The values in the following table, the density of states near the Fermi level, net spin moment per atom and degree of spin polarisation near the Fermi level of 11 crystals of space group P4/mmm, were obtained from rVV10 calculations in the unnamed code. The mean atomic mass in the table is not a result of the calculations but follows directly from the formula.

| crystal | DOS within 0.2 eV of the Fermi level (states/eV per atom) | mean atomic mass (u) | net moment per atom (μB) | degree of spin polarisation (%) |
|---|---|---|---|---|
| CsLiCoF4 | 0.6 | 39.3 | 0.429 | 100.0 |
| CsLiCuF4 | 0.1 | 39.9 | 0.143 | 99.2 |
| NiCl2 | 1.0 | 43.2 | 0.405 | 71.3 |
| CdCoPb2O4 | 0.6 | 81.2 | 0.154 | 53.0 |
| CoHgPb2O4 | 0.6 | 92.2 | 0.200 | 50.1 |
| Ca2TiRuO6 | 0.3 | 32.5 | 0.072 | 24.8 |
| Sr2TiRuO6 | 0.4 | 42.0 | 0.073 | 21.9 |
| TiRuPb2O6 | 0.4 | 65.9 | 0.098 | 20.6 |
| Ba2TiRuO6 | 0.4 | 52.0 | 0.080 | 19.6 |
| Al2CoAg | 0.3 | 55.2 | 0.135 | 13.2 |
| Co3BN3 | 0.7 | 32.8 | 0.383 | 4.2 |

The net spin moment per atom ranges from 0.072 μB for Ca2TiRuO6 up to 0.429 μB for CsLiCoF4. Crystals with a larger net spin moment per atom tend to have a higher density of states near the Fermi level as well. One exception is CsLiCuF4, which has a larger net spin moment per atom than Sr2TiRuO6 (0.143 μB against 0.073 μB) but a lower density of states near the Fermi level (0.1 states/eV per atom against 0.4 states/eV per atom). Along the series Ca2TiRuO6 0.072 μB, Sr2TiRuO6 0.073 μB, Ba2TiRuO6 0.080 μB, in which a single element moves down its group, the net spin moment per atom rises at each step.